## Band gaps across a set of crystals that contain gallium

For 18 crystals that contain gallium, we collect here the band gaps as calculated with AM05 using Quantum ESPRESSO. We used crystal structures relaxed earlier with PBEsol. Only the mean atomic mass is not computed here. It is fixed by the formula of each crystal.

| crystal | mean atomic mass (u) | band gap (eV) |
|---|---|---|
| Al6GaN7 (R3m) | 23.55 | 2.7 |
| Sc2AlGaN4 (Imm2) | 30.33 | 0.7 |
| CrGaCo2 (Heusler) | 59.90 | 0.0 |
| Ga2SbAs (P-4m2) | 84.03 | 0.0 |
| GaN (wurtzite) | 41.87 | 1.9 |
| YScGaN3 (Cm) | 40.93 | 0.7 |
| Al2Ga2InAs5 (R3m) | 68.28 | 0.3 |
| GaTlTeSe (P4/mbm) | 120.17 | 0.4 |
| GaBN2 (P3m1) | 27.14 | 3.3 |
| MgAl2Ga2CdO8 (Imm2) | 32.72 | 2.8 |
| Ga2AsN (P-4m2) | 57.09 | 0.0 |
| GaFe3 (P6_3/mmc) | 59.31 | 0.0 |
| ZrGaCo2 (Heusler) | 69.70 | 0.0 |
| Al3GaAs2P2 (Pm) | 45.31 | 1.3 |
| Ga3SbAsP (Cm) | 72.80 | 0.3 |
| ScAl2GaN4 (Cm) | 28.08 | 3.0 |
| AgGaS2 (I-42d) | 60.43 | 0.9 |
| GaInO3 (P6_3/mmc) | 46.51 | 1.5 |

The band gap and the mean atomic mass tend to run counter to each other, with a larger band gap generally accompanied by a lower mean atomic mass. Still, there are departures from the trend, such as GaTlTeSe and CrGaCo2. Here GaTlTeSe has the larger band gap, at 0.4 eV against 0.0 eV, while its mean atomic mass is higher, at 120.17 u against 59.90 u. The mean band gap is 1.8 eV among the 7 crystals that contain nitrogen and 0.7 eV among the rest.